For 9 crystals of space group C2/m, the table lists the mean nearest-neighbour distance, density of states near the Fermi level and band gap as computed with r2SCAN+rVV10. I ran all calculations in the unnamed plane-wave code.

```
crystal   mean nearest-neighbour distance (Å)  DOS within 0.2 eV of the Fermi level (states/eV per atom)  band gap (eV)
TaMo2S6                                 2.407                                                      0.169            0.0
Al5Ag                                   2.820                                                      0.352            0.0
Ti2TaS6                                 2.423                                                      0.387            0.0
TaPt2S6                                 2.401                                                      0.546            0.0
SiGePb                                  2.492                                                      0.091            0.0
TaCo5                                   2.440                                                      0.810            0.0
TaIr5                                   2.721                                                      0.803            0.0
Ti2MoSe6                                2.530                                                      0.550            0.0
Zr2TaS6                                 2.503                                                      0.323            0.0
```

In these data, knowing the density of states near the Fermi level of a crystal says little about its mean nearest-neighbour distance. The mean nearest-neighbour distance ranges from 2.401 Å for TaPt2S6 to 2.820 Å for Al5Ag.